We calculated the mean nearest-neighbour distance and bulk modulus of 10 crystals that contain tin with LDA, using CP2K 2026.2. The table shows the results.

| crystal | structure | mean nearest-neighbour distance (Å) | bulk modulus (GPa) |
|---|---|---|---|
| SnC | zinc blende | 2.15 | 145 |
| Si5Sn | P3m1 | 2.36 | 83 |
| GeSn2C | R3m | 2.28 | 78 |
| Si3Ge4Sn | P-43m | 2.41 | 77 |
| LaSn2Pb | P4/mmm | 3.36 | 63 |
| SiGe4Sn3 | P-43m | 2.49 | 62 |
| Ag2HgSnSe4 | I-42m | 2.57 | 59 |
| Sn7TeSe6 | C2/m | 2.95 | 57 |
| ZnSnSb2 | I-42d | 2.65 | 51 |
| GeSnSeS | P3m1 | 2.61 | 32 |

As a tendency, the mean nearest-neighbour distance decreases as the bulk modulus increases, so crystals with a higher bulk modulus mostly show a smaller mean nearest-neighbour distance. An exception is LaSn2Pb, whose bulk modulus of 63 GPa is higher than that of GeSnSeS (32 GPa), while its mean nearest-neighbour distance, 3.36 Å, is larger than that of GeSnSeS, 2.61 Å. Although LaSn2Pb and SiGe4Sn3 are close in bulk modulus (63 GPa against 62 GPa), their mean nearest-neighbour distances are clearly apart: 3.36 Å for LaSn2Pb and 2.49 Å for SiGe4Sn3. The mean nearest-neighbour distance of LaSn2Pb, 3.36 Å, is the largest value in the table, and that of SnC, 2.15 Å, is the smallest.